Calculations with SevenNet-l3i5, carried out in SevenNet 0.13.0, gave the mean nearest-neighbour distance and surface energy of 10 films that contain titanium shown in the table.

| crystal | crystal structure | film | mean nearest-neighbour distance (Å) | surface energy (J/m²) |
|---|---|---|---|---|
| TiSiN2(11-20) | R-3m | 8.3 Å | 1.9290 | 2.17 |
| HfTiSi4(110) | F222 | 4.2 Å | 2.4929 | 1.91 |
| TiNiSi(110) | half-Heusler | 3.9 Å | 2.3307 | 1.87 |
| TiTaAl4(010) | Amm2 | 7.7 Å | 2.7520 | 1.68 |
| Ti2O(11-20) | CdI2 type | 4.5 Å | 2.0225 | 1.31 |
| Sc2TiSiO7(010) | Cm | 4.3 Å | 1.7824 | 1.31 |
| TiGa3(100) | I4/mmm | 7.5 Å | 2.6941 | 1.22 |
| SrTiO3(100) | I4/mcm | 11.0 Å | 2.0028 | 0.90 |
| TiO2(001) | Pnma | 4.5 Å | 1.8781 | 0.77 |
| KTiS2(11-20) | R-3m | 3.7 Å | 2.6161 | 0.16 |

The mean nearest-neighbour distance was largest for TiTaAl4(010) (2.7520 Å) and smallest for Sc2TiSiO7(010) (1.7824 Å). The data gave no indication that the surface energy and the mean nearest-neighbour distance were related.